# Density and volume per atom of crystals that contain sulfur

I ran PET-OMAD-S calculations in UPET 0.3.1 for 11 crystals that contain sulfur, and the table collects their density and volume per atom. The mean atomic mass is not a calculated result. It follows from the formula.

| crystal | structure | density (g/cm³) | mean atomic mass (u) | volume per atom (Å³) |
|---|---|---|---|---|
| MgCdTeS | P3m1 | 4.3 | 74.1 | 28.450 |
| KGaS2 | I-42d | 2.9 | 43.2 | 24.773 |
| GaInAg2S4 | I-4 | 4.9 | 66.1 | 22.395 |
| GeSnSeS3 | Ima2 | 4.7 | 61.1 | 21.760 |
| Ge3SnS4 | Pm | 4.6 | 58.1 | 20.761 |
| Zn3HgS4 | P-4m2 | 5.3 | 65.6 | 20.595 |
| ZnSO4 | F-43m | 2.3 | 26.9 | 19.747 |
| Mg5Se4S | Immm | 4.0 | 46.9 | 19.635 |
| HfTi2SiS8 | Pmma | 4.0 | 46.6 | 19.177 |
| AlGa2Cu3S6 | C2/m | 4.1 | 45.8 | 18.694 |
| CuS2 | Pa-3 | 4.6 | 42.6 | 15.476 |

Where the density is higher, the mean atomic mass is usually higher too. One exception is CuS2: its density is higher than that of Mg5Se4S (4.6 g/cm³ against 4.0 g/cm³), yet its mean atomic mass is lower (42.6 u against 46.9 u).

Volume per atom: 19.635 Å³ for Mg5Se4S, 15.476 Å³ for CuS2. This is why Mg5Se4S ends up less dense despite its heavier atoms. Density is mass per atom divided by volume per atom, and the volume ratio wins. I also found GeSnSeS3 and MgCdTeS going against it. With 4.7 g/cm³ against 4.3 g/cm³, GeSnSeS3 has a higher density than MgCdTeS, while its mean atomic mass of 61.1 u is lower than that of MgCdTeS, which is 74.1 u. MgCdTeS has the heavier atoms and still the lower density. Density is the mean atomic mass over the volume per atom, and each atom of MgCdTeS takes up more room, 28.450 Å³ compared with 21.760 Å³ for GeSnSeS3. The highest density in the table belongs to Zn3HgS4 (5.3 g/cm³), the lowest to ZnSO4 (2.3 g/cm³).